Mean nearest-neighbour distance and formation energy of crystals of space group Immm

We ran vdW-DF-C09 calculations in SIESTA 5.4.2 for 8 crystals of space group Immm. The table shows the resulting mean nearest-neighbour distance and formation energy. The mean atomic mass is not a calculated result. It follows from the formula.

| crystal | mean atomic mass (u) | mean nearest-neighbour distance (Å) | formation energy (eV/atom) |
|---|---|---|---|
| NiAsSe | 70.9 | 2.395 | -0.030 |
| NiAsS | 55.2 | 2.294 | -0.172 |
| Ba3Al2Si2 | 74.6 | 2.949 | -0.506 |
| Ba3Al2Sn2 | 100.5 | 3.068 | -0.646 |
| YIn2N3 | 60.1 | 2.343 | -0.796 |
| Sr2CuS2O | 53.2 | 2.359 | -1.904 |
| Sr2CuSO2 | 50.5 | 2.196 | -1.949 |
| Sr2CuO3 | 47.8 | 2.134 | -2.439 |

As a rule, a higher mean atomic mass comes with a larger mean nearest-neighbour distance. There may be exceptions. The trend is not strict. For NiAsS the mean atomic mass is 55.2 u, for Sr2CuS2O it is 53.2 u. So NiAsS has the higher mean atomic mass. But the mean nearest-neighbour distance of NiAsS (2.294 Å) is smaller than that of Sr2CuS2O (2.359 Å). Ba3Al2Sn2 has the largest mean nearest-neighbour distance in the table, with 3.068 Å. Sr2CuO3 has the smallest mean nearest-neighbour distance, with 2.134 Å.